For 8 crystals that contain oxygen, the band gaps given here come from PBE calculations run in VASP. The crystal structures were relaxed beforehand with PBEsol. Unlike the other columns, the mean atomic mass follows directly from the formula. The band gaps here come from PBE, which usually gives smaller values than measurement.

\begin{tabular}{lrr}
\hline
crystal & mean atomic mass (u) & band gap (eV) \\
\hline
Li8GeO6 (P6\_3cm) & 14.94 & 3.698 \\
Al2SiGeO7 (Cm) & 24.24 & 3.721 \\
Ge2OF5 (C2/m) & 32.03 & 3.199 \\
Ca2ZrSnO6 (P4/mmm) & 38.61 & 2.939 \\
ScZnInO4 (R3m) & 41.31 & 1.882 \\
BaSr2Zr2Nb2O12 (R3m) & 45.94 & 2.196 \\
Ba2NbSbO6 (P4/mmm) & 58.53 & 0.000 \\
Sr2PtS2O2 (I4/mmm) & 66.63 & 0.000 \\
\hline
\end{tabular}

As a rule, though not strictly, the band gap falls as the mean atomic mass rises in this table. Compare Al2SiGeO7 with Li8GeO6: the mean atomic mass is 24.24 u against 14.94 u, while the band gap is 3.721 eV against 3.698 eV, so the band gap of Al2SiGeO7 is larger despite its higher mean atomic mass. Averaged over the 3 crystals that contain germanium, the band gap is 3.539 eV, compared with 1.403 eV for the rest.